### Computed volume per atom and maximum zone-centre phonon frequency without LO shift of selected crystals of space group Cm that contain carbon

This file covers 11 crystals of space group Cm that contain carbon. Their volume per atom and maximum zone-centre phonon frequency without LO shift are results of calculations with PET-OMat-S in UPET, not measured values.

```
crystal,volume per atom (Å³),"max. phonon at Γ, no LO shift (cm⁻¹)"
WMo6C7,10.43,651.0
Nb3VC2N2,10.86,641.2
Ta3Si4Ge2C5,13.84,858.0
Si6GeSnC4,13.87,748.2
Si3Pb5C2,24.06,1537.5
WMo2C3,10.46,662.4
Nb3W3C5,11.83,706.8
SiSnPbC,21.45,745.5
Ta2WMo3C6,10.77,678.7
ZrHfSi8C10,11.52,843.5
Ti4Nb4C5,12.96,672.7
```

In general, a higher maximum zone-centre phonon frequency without LO shift is accompanied by a larger volume per atom, with some exceptions. Ta3Si4Ge2C5 and SiSnPbC run against the tendency: with a maximum zone-centre phonon frequency without LO shift of 858.0 cm⁻¹ against 745.5 cm⁻¹, Ta3Si4Ge2C5 has the higher maximum zone-centre phonon frequency without LO shift, whereas its volume per atom, 13.84 Å³ against 21.45 Å³, is smaller. The mean volume per atom is 16.95 Å³ for the 5 crystals that contain silicon and 11.22 Å³ for the rest of the table.

Not every crystal listed here has necessarily been made, and calculations of this kind cannot establish whether it can be. Some are known only on paper.